For 16 crystals that contain aluminium, the band gap and extinction coefficient at 589 nm were calculated with PBEsol using VASP 6.6.1. The results are given in the table below.

| crystal | band gap (eV) | extinction coefficient at 589 nm |
|---|---|---|
| AlCuO2 (R3m) | 0.0 | 0.7 |
| Al3B3SbP2N3 (P31m) | 0.5 | 0.1 |
| La2AlGaO6 (R-3) | 4.3 | 0.0 |
| Al7InAs8 (P-3m1) | 0.0 | 3.8 |
| LaLuAl2O6 (P-3m1) | 3.2 | 0.0 |
| Ta3NbAl12 (Im-3m) | 0.0 | 2.7 |
| TaNbAl2O8 (P2) | 3.3 | 0.0 |
| LaAl2BiO6 (P-3m1) | 2.1 | 0.0 |
| Al6AsN5 (P31m) | 2.7 | 0.0 |
| AlAgO2 (R3m) | 0.0 | 0.6 |
| Mn4Al5Co (P4/mmm) | 0.0 | 2.8 |
| TiAlCu6 (Pmm2) | 0.0 | 3.3 |
| AlCuSe2 (P6_3/mmc) | 0.9 | 0.3 |
| AlCuS2 (P1) | 0.8 | 0.2 |
| La2AlInO6 (R-3) | 4.1 | 0.0 |
| AlAgSe2 (Amm2) | 0.0 | 0.5 |

Averaged over the 7 crystals that contain oxygen, the extinction coefficient at 589 nm was 0.2, whereas the average over the rest was 1.5. On the whole, the band gap and the extinction coefficient at 589 nm moved in opposite directions: crystals whose band gap was larger mostly had a lower extinction coefficient at 589 nm. The trend was broken by AlCuSe2 and Al3B3SbP2N3: although the band gap was larger for AlCuSe2 (0.9 eV) than for Al3B3SbP2N3 (0.5 eV), the extinction coefficient at 589 nm of AlCuSe2 was higher, at 0.3 against 0.1.